For 7 point defects in crystals that contain gallium, distance to the site's neighbours and maximum gap near the Fermi level were computed at the r2SCAN level using the unnamed plane-wave code and are summarized in the table.

\begin{tabular}{lrrrr}
\hline
crystal & crystal structure & defect & mean distance to neighbours (Å) & max. gap near the Fermi level (eV) \\
\hline
LaGaO3 & R-3c & Hg-doped, cell of 30 atoms & 2.198 & 2.922 \\
Sc2AlGaO6 & Cm & Cl-doped, cell of 40 atoms & 2.514 & 2.765 \\
Al5GaAs2P4 & P3m1 & In-doped, cell of 48 atoms & 2.541 & 1.339 \\
GaCuSe2 & I-42d & Au-doped, cell of 40 atoms & 2.575 & 0.477 \\
GaCuTe2 & I-42d & Al-doped, cell of 40 atoms & 2.641 & 0.787 \\
GaAs & wurtzite & Bi-doped, cell of 48 atoms & 2.648 & 0.792 \\
Ga4CdSb4Se & R3m & I-doped, cell of 40 atoms & 2.997 & 0.214 \\
\hline
\end{tabular}

The distance to the site's neighbours ranges from 2.198 Å for Hg-doped LaGaO3 to 2.997 Å for I-doped Ga4CdSb4Se. A larger distance to the site's neighbours is mostly accompanied by a smaller maximum gap near the Fermi level.

For Bi-doped GaAs and Au-doped GaCuSe2 the trend does not hold: Bi-doped GaAs has the larger distance to the site's neighbours (2.648 Å, 2.575 Å for Au-doped GaCuSe2), and its maximum gap near the Fermi level of 0.792 eV is larger than the 0.477 eV of Au-doped GaCuSe2. Despite similar distance to the site's neighbours (2.514 Å for Cl-doped Sc2AlGaO6, 2.541 Å for In-doped Al5GaAs2P4), the maximum gap near the Fermi level differs markedly: 2.765 eV against 1.339 eV.